### Results for molybdenum vacancies: maximum shift of a host atom and density of states near the Fermi level

For 15 molybdenum vacancies, the maximum shift of a host atom and density of states near the Fermi level were computed at the PBEsol level in the unnamed code and are listed here.

\begin{tabular}{lrrrr}
\hline
crystal & crystal structure & defect & max. shift of a host atom (Å) & DOS within 0.4 eV of the Fermi level (states/eV per atom) \\
\hline
MoB4 & Immm & Mo vacancy, cell of 39 atoms & 0.068 & 0.17 \\
WMo2C3 & P-6m2 & Mo vacancy, cell of 23 atoms & 0.094 & 0.28 \\
AlMoB & Cmcm & Mo vacancy, cell of 29 atoms & 0.193 & 0.29 \\
TaMoN2 & P-6 & Mo vacancy (site 2 of 3), cell of 35 atoms & 0.108 & 0.34 \\
Mo4Te6SeS & – & Mo vacancy (next to 2 Mo, 1 S and 5 Te), sheet, cell of 23 atoms & 0.823 & 0.41 \\
CrMo3N4 & P-6m2 & Mo vacancy (site 1 of 2), cell of 31 atoms & 0.148 & 0.51 \\
Al2WMo5 & P-4m2 & Mo vacancy (site 1 of 2), cell of 31 atoms & 0.074 & 0.52 \\
W2Mo & CdI2 type & Mo vacancy, cell of 26 atoms & 0.027 & 0.54 \\
WMo & C2/m & Mo vacancy (next to 4 Mo and 4 W), cell of 23 atoms & 0.037 & 0.58 \\
NbWMo & P3m1 & Mo vacancy, cell of 26 atoms & 0.156 & 0.65 \\
Nb4WMo5 & P4/mmm & Mo vacancy (site 1 of 3), cell of 39 atoms & 0.023 & 0.67 \\
NbMo2 & CdI2 type & Mo vacancy, cell of 26 atoms & 0.121 & 0.71 \\
TaMo & Cmmm & Mo vacancy, cell of 31 atoms & 0.062 & 0.79 \\
Pd4Mo & R-3m & Mo vacancy, cell of 34 atoms & 0.085 & 1.12 \\
TiMo & Cmmm & Mo vacancy, cell of 31 atoms & 0.142 & 1.18 \\
\hline
\end{tabular}

At the top of the range for maximum shift of a host atom was the Mo vacancy in Mo4Te6SeS with 0.823 Å. At the bottom was the Mo vacancy in Nb4WMo5 with 0.023 Å. In this table, the density of states near the Fermi level and the maximum shift of a host atom showed no clear relation to each other.